Below are 12 crystals that contain aluminium. For each, the table gives band gap, density and volume per atom as calculated with BLYP in SIESTA.

```
crystal      structure  band gap (eV)  density (g/cm³)  volume per atom (Å³)
AlN          NiAs type          4.580             3.79                   9.0
AlN          rock salt          4.274             3.88                   8.8
AlN        zinc blende          3.637             3.10                  11.0
ScAl2GaN4           Pm          3.052             3.79                  12.3
ScAlN2            R-3m          0.976             4.01                  10.4
AlCuF4            Cmmm          0.719             3.47                  13.3
Sc4AlN5           R-3m          0.333             4.08                  11.3
TiMn4Al8        I4/mmm          0.000             4.25                  14.5
TiAlNiCu         F-43m          0.000             5.97                  13.7
Al2PN             P3m1          0.000             2.56                  16.1
TiAl2Cu            R3m          0.000             4.28                  16.0
TiAl2Ag            R3m          0.000             4.90                  17.8
```

Volume per atom and band gap tend to move in opposite directions. Where the volume per atom is larger, the band gap is mostly smaller. AlN (NiAs type) goes against this: its volume per atom is larger than that of AlN (rock salt) (9.0 Å³ against 8.8 Å³), yet its band gap is larger (4.580 eV against 4.274 eV). Split the table by whether the crystals contain nitrogen. The 7 that do have a mean band gap of 2.407 eV. The others average 0.144 eV.